Below are calculated values of change in volume per atom and distance to the site's neighbours for 14 point defects in crystals that contain cadmium. All calculations used PBE+D3(BJ) in CP2K.

```
crystal,crystal structure,defect,change in volume (%),mean distance to neighbours (Å)
MgZn2Cd2Te5,Imm2,20% As,-4.7,2.56
CdHg5S6,Pm,20% Al,-2.4,2.34
CdTe,P3_121,"As-doped, cell of 24 atoms",-1.9,2.62
CdSn5O6,Pm,8.33% N,-1.3,2.21
Cd2AsCl,R3m,"12.5% S, +2.4% biaxial strain in the (0001) plane",-0.5,2.61
Zn2In2CdO6,R3m,25% Ga,-0.3,1.99
ZnCd2HgTe4,I-4,"Ga-doped, cell of 32 atoms",-0.1,2.78
Cd3Se2S,P-3m1,"In-doped, cell of 24 atoms",0.5,2.82
Cd4Te3Se,R3m,"Sb-doped, cell of 32 atoms",1.0,2.78
Cd4TeSe2S,P3m1,"In-doped, cell of 32 atoms",1.2,2.66
Cd2SeS,R3m,14.3% Sb,1.3,2.75
In2CdSe4,Aem2,25% Sn,1.6,2.72
HgCdSe2,P3m1,25% In,1.8,2.69
ZnCd2Hg3Se6,Cm,8.33% Cl,2.0,2.94
```

The distance to the site's neighbours ranges from 1.99 Å for Zn2In2CdO6 with 25% Ga to 2.94 Å for ZnCd2Hg3Se6 with 8.33% Cl. Sorting by change in volume per atom shows a tendency: a larger change in volume per atom is usually paired with a larger distance to the site's neighbours. Compare HgCdSe2 with 25% In and In-doped Cd3Se2S. The change in volume per atom is 1.8 % for HgCdSe2 with 25% In and 0.5 % for In-doped Cd3Se2S, and the distance to the site's neighbours is 2.69 Å for HgCdSe2 with 25% In and 2.82 Å for In-doped Cd3Se2S. The crystal with the larger change in volume per atom thus has the smaller distance to the site's neighbours, against the tendency. The comparison of Zn2In2CdO6 with 25% Ga with MgZn2Cd2Te5 with 20% As gives another exception. The values of change in volume per atom are -0.3 % for Zn2In2CdO6 with 25% Ga and -4.7 % for MgZn2Cd2Te5 with 20% As, and those of distance to the site's neighbours are 1.99 Å and 2.56 Å. The change in volume per atom of Zn2In2CdO6 with 25% Ga is thus larger, while its distance to the site's neighbours is smaller. Mean distance to the site's neighbours: 2.77 Å for the 7 crystals that contain selenium, 2.44 Å for the rest.